For 10 point defects in crystals that contain yttrium, the density of states near the Fermi level and change in volume per atom were calculated with HSE06, using the unnamed plane-wave code, and are listed below.

| crystal | crystal structure | defect | DOS within 0.4 eV of the Fermi level (states/eV per atom) | change in volume (%) |
|---|---|---|---|---|
| YSi3 | I4/mmm | 25% Hf | 0.35 | -3.1 |
| YB4 | P4/mbm | Zr-doped, cell of 40 atoms | 0.10 | -1.1 |
| YSi2 | I4_1/amd | Zr-doped, cell of 30 atoms | 0.33 | -1.1 |
| Y8C3N | R-3m | 3.12% Hf | 0.50 | -1.0 |
| YC2 | I4/mmm | Lu-doped, cell of 24 atoms | 0.22 | -0.9 |
| YMgCu | P-62m | 5.56% Lu | 0.70 | -0.2 |
| Y4ScAs5 | I4/m | Ca-doped, cell of 40 atoms | 0.11 | 1.2 |
| Y5Si3 | P6_3/mcm | Sn-doped, cell of 32 atoms | 0.44 | 1.3 |
| Y3SnC | Pm-3m | S-doped, cell of 35 atoms | 0.42 | 2.1 |
| Y4HfN5 | I4/m | S-doped, cell of 30 atoms | 0.15 | 3.1 |

Of all entries, YMgCu with 5.56% Lu has the highest density of states near the Fermi level (0.70 states/eV per atom) and Zr-doped YB4 the lowest density of states near the Fermi level (0.10 states/eV per atom). Ordering the crystals by density of states near the Fermi level gives no recognisable order in the change in volume per atom.